For 10 crystals that contain iodine, the formation energy and band gap were calculated with PBE+D3, using CP2K, and are collected in the table below.

```
crystal     structure  formation energy (eV/atom)  band gap (eV)
NaLaAsI        P4/mmm                      −1.409          0.000
Rb2SnI6         Fm-3m                      −1.249          0.000
NaLaBiI        P4/mmm                      −1.227          0.000
Na3CuI4         P-43m                      −1.107          1.862
Li4PbSe2I2     P4/mmm                      −1.103          0.759
KIO3               P1                      −0.863          2.143
KIO3              R3m                      −0.859          1.842
CdI2             R-3m                      −0.844          2.079
MgCuPI         P4/mmm                      −0.087          0.000
AlCuAsI           R3m                      −0.046          0.000
```

Sorting the crystals by band gap leaves the formation energy without any clear order, so the two appear unrelated in this set.